Table of density of states near the Fermi level, volume per atom and density for crystals that contain phosphorus

Calculated density of states near the Fermi level, volume per atom and density for 6 crystals that contain phosphorus. Method: PBEsol. Code: VASP 6.6.1. Mean atomic mass here is a formula value, not an output of the runs.

```
crystal,structure,DOS within 0.2 eV of the Fermi level (states/eV per atom),mean atomic mass (u),volume per atom (Å³),density (g/cm³)
CrP,Pnma,0.82,41.5,11.7,5.875
MnCrP8,C2,0.30,35.5,14.5,4.049
Zn3Cu3P4,P-43m,0.39,51.1,16.2,5.241
ScGaP,P-62m,0.39,48.6,16.6,4.845
NiSi2P3,Imm2,0.23,34.6,17.0,3.381
Al2Ga2Sb3P,R3m,0.04,73.7,26.8,4.567
```

Largest value of volume per atom is for Al2Ga2Sb3P (26.8 Å³). Smallest is for CrP (11.7 Å³). Crystals with a higher density of states near the Fermi level mostly have a smaller volume per atom. Not without exceptions. ScGaP is an exception with respect to MnCrP8. Its density of states near the Fermi level is higher (0.39 states/eV per atom against 0.30 states/eV per atom), but its volume per atom is larger (16.6 Å³ against 14.5 Å³).